### Volume per atom, band gap and lattice parameter b in crystals of space group Cmmm that contain fluorine

The table lists the volume per atom, band gap and lattice parameter b of 9 crystals of space group Cmmm that contain fluorine. All values were calculated with PBE in SIESTA.

```
crystal	volume per atom (Å³)	band gap (eV)	b (Å)
Rb2YTe2F	34.2	0.765	9.20
K2YTe2F	32.0	0.903	9.16
Na2YTe2F	29.0	0.866	9.18
Li2YTe2F	27.3	0.489	9.31
YAg2Te2F	26.6	0.000	9.18
MgCdF4	13.6	4.090	7.02
GaCuF4	13.2	0.000	7.43
MgPdF4	13.0	0.000	6.77
AlCuF4	12.7	0.709	7.67
```

- As a rule, the lattice parameter b is larger where the volume per atom is larger. The rule is not strict.
- Not every pair fits. For K2YTe2F the volume per atom is 32.0 Å³ and the lattice parameter b is 9.16 Å. For Li2YTe2F they are 27.3 Å³ and 9.31 Å. The lattice parameter b of K2YTe2F is smaller, although its volume per atom is larger.
- The tendency also fails for MgCdF4 compared with AlCuF4. MgCdF4 has the larger volume per atom (13.6 Å³ against 12.7 Å³). Its lattice parameter b is nevertheless smaller (7.02 Å against 7.67 Å).
- The volume per atom increases step by step in Li2YTe2F 27.3 Å³, Na2YTe2F 29.0 Å³, K2YTe2F 32.0 Å³, Rb2YTe2F 34.2 Å³. Only one element changes, down the group.
- For the 5 crystals that contain tellurium, the volume per atom averages 29.8 Å³. The remaining crystals average 13.1 Å³.
- The largest volume per atom belongs to Rb2YTe2F, at 34.2 Å³. The smallest volume per atom belongs to AlCuF4, at 12.7 Å³.